### Table of effective electron mass, volume per atom, formation energy and density for crystals that contain hafnium

This table covers 9 crystals that contain hafnium. For each, it gives the effective electron mass, volume per atom, formation energy and density. We calculated them with PW91 in GPAW 26.7.0.

| crystal | electron mass (mₑ) | volume per atom (Å³) | formation energy (eV/atom) | density (g/cm³) |
|---|---|---|---|---|
| Zr3HfS8 (P-4m2) | 0.196 | 20.7 | -1.38 | 4.739 |
| HfSnTe2Se2 (C2) | 0.600 | 37.8 | -0.46 | 5.207 |
| KScHfSnO6 (Pm) | 0.459 | 14.1 | -2.56 | 5.613 |
| HfTiSn2O6 (Amm2) | 1.087 | 13.9 | -2.40 | 6.677 |
| HfSiC2 (P6_3mc) | 0.334 | 13.4 | -0.08 | 7.164 |
| HfSiO4 (Cmmm) | 0.516 | 10.5 | -2.88 | 7.164 |
| HfSiC2 (P3m1) | 0.611 | 13.3 | -0.12 | 7.183 |
| HfGeO4 (Cmmm) | 0.323 | 11.3 | -2.50 | 7.708 |
| HfSnO4 (Cmmm) | 0.331 | 12.7 | -2.59 | 7.893 |

HfTiSn2O6 has the largest effective electron mass in the table, 1.087 mₑ. Zr3HfS8 has the smallest, 0.196 mₑ. The formation energy and the effective electron mass appear unrelated in this table. Among these crystals, 4 contain tin. Their mean effective electron mass is 0.619 mₑ. For the rest it is 0.396 mₑ.